For this exercise, 9 phosphorus-doped crystals were calculated with PBEsol in VASP 6.6.1, and the table gives their substitution energy and maximum gap near the Fermi level.

```
crystal    crystal structure                            defect  substitution energy (eV)  max. gap near the Fermi level (eV)
TaNbO5                  P2/m         P-doped, cell of 28 atoms                      5.41                               0.779
Zn2TeSe                   P2         P-doped, cell of 24 atoms                      1.35                               0.378
WAsBr                      –  P-doped, sheet, cell of 36 atoms                     -0.17                               0.736
Si9Ge5                   R3m         P-doped, cell of 42 atoms                      0.33                               0.337
AlGa5N6                   Cm         P-doped, cell of 36 atoms                      2.69                               1.682
Ga3AlN4                 P3m1         P-doped, cell of 32 atoms                      3.16                               1.156
Mg2Zn3Te5                R3m         P-doped, cell of 40 atoms                      1.64                               1.403
Si7Ge                  P-43m         P-doped, cell of 32 atoms                      0.20                               0.271
BN               zinc blende         P-doped, cell of 54 atoms                      6.98                               3.421
```

As a rule, the maximum gap near the Fermi level and the substitution energy rise together here, although the rule need not hold for every pair. Check P-doped WAsBr and P-doped Si9Ge5 for yourself. P-doped WAsBr has the larger maximum gap near the Fermi level (0.736 eV, against 0.337 eV for P-doped Si9Ge5), yet its substitution energy (-0.17 eV) is lower than that of P-doped Si9Ge5 (0.33 eV). The largest maximum gap near the Fermi level in the table is that of P-doped BN, at 3.421 eV. At the other end stands P-doped Si7Ge, with 0.271 eV. The 3 crystals that contain nitrogen have a mean maximum gap near the Fermi level of 2.086 eV. The others have a mean of 0.651 eV. The defects are neutral, and their energies are for atoms exchanged with the pure elements.